For 9 crystals of space group Pm-3m I computed the mean nearest-neighbour distance and transverse speed of sound using PBE as implemented in CP2K. The values are collected below.

```
crystal   mean nearest-neighbour distance (Å)  transverse speed of sound (km/s)
Ca3PN                                  2.5575                              4.55
TiGa3N4                                2.1573                              4.02
Hf4C3N                                 2.3053                              3.92
Zr3InN4                                2.3310                              3.77
Ca3BiN                                 2.6647                              3.14
Na4BrCl3                               2.9109                              2.44
La3PbC                                 2.8547                              2.32
Sn3PbTe4                               3.2301                              2.02
Sb                                     3.1267                              1.97
```

On the whole, the transverse speed of sound is lower where the mean nearest-neighbour distance is larger. An exception I find is Ca3PN, whose mean nearest-neighbour distance (2.5575 Å) is larger than that of Hf4C3N (2.3053 Å) while its transverse speed of sound (4.55 km/s) is higher than that of Hf4C3N (3.92 km/s).